**Gap between filled and empty levels, distance to the site's neighbours and change in volume per atom for a set of point defects in crystals that contain oxygen**

This table holds the gap between filled and empty levels, distance to the site's neighbours and change in volume per atom that I calculated for 6 point defects in crystals that contain oxygen. The calculations were done with HISS in the unnamed plane-wave code.

| crystal | crystal structure | defect | gap between filled and empty levels (eV) | mean distance to neighbours (Å) | change in volume (%) |
|---|---|---|---|---|---|
| SrTiO3 | I4/mcm | Y-doped, cell of 40 atoms | 0.00 | 2.66 | −0.690 |
| SrSnO3 | Imma | 4.17% S | 4.03 | 2.35 | 3.181 |
| CuScO2 | P6_3/mmc | Se-doped, cell of 32 atoms | 3.76 | 2.26 | 2.159 |
| In2O3 | R-3c | 25% Li | 1.58 | 2.23 | 1.217 |
| Na3InP2O8 | C2/m | Se-doped, cell of 42 atoms | 5.45 | 2.16 | 4.819 |
| Ga2O3 | C2/m | 12.5% Ni | 3.15 | 1.96 | −0.953 |

The largest gap between filled and empty levels in the table belongs to Se-doped Na3InP2O8 (5.45 eV), the smallest to Y-doped SrTiO3 (0.00 eV). The change in volume per atom and the gap between filled and empty levels tend to rise together: a larger change in volume per atom usually comes with a larger gap between filled and empty levels. Y-doped SrTiO3 and Ga2O3 with 12.5% Ni are an exception. Y-doped SrTiO3 has the larger change in volume per atom (−0.690 % against −0.953 %). Yet its gap between filled and empty levels is smaller, at 0.00 eV against 3.15 eV.